### Minimum direct gap, volume per atom and density of crystals that contain silicon

Below are the minimum direct gap, volume per atom and density of 8 crystals that contain silicon, all computed with PBE+U using SIESTA.

\begin{tabular}{lrrr}
\hline
crystal & minimum direct gap (eV) & volume per atom (Å³) & density (g/cm³) \\
\hline
TiSiO4 (F-43m) & 4.28 & 21.352 & 1.81 \\
SiCO4 (F-43m) & 5.78 & 13.780 & 2.09 \\
SiO2 (P3\_121) & 6.00 & 12.774 & 2.60 \\
Si2GeO6 (C2) & 4.41 & 12.962 & 3.20 \\
Mg2SiO4 (spinel) & 4.52 & 9.756 & 3.42 \\
TiSiO4 (Cmcm) & 2.13 & 11.311 & 3.42 \\
TiSiO4 (Cmmm) & 1.40 & 9.516 & 4.07 \\
ZrSiO4 (Cmmm) & 1.31 & 10.600 & 4.79 \\
\hline
\end{tabular}

The highest density belongs to ZrSiO4 at 4.79 g/cm³, the lowest density to TiSiO4 (F-43m) at 1.81 g/cm³. A higher density tends to go with a smaller volume per atom. Not all crystals follow this. Si2GeO6 has a higher density than SiO2 (3.20 g/cm³ against 2.60 g/cm³) but a larger volume per atom (12.962 Å³ against 12.774 Å³). Although the volume per atom of Si2GeO6 is larger, its mean atomic mass of 25 u against 20 u for SiO2 more than makes up for it, so Si2GeO6 is the denser of the two.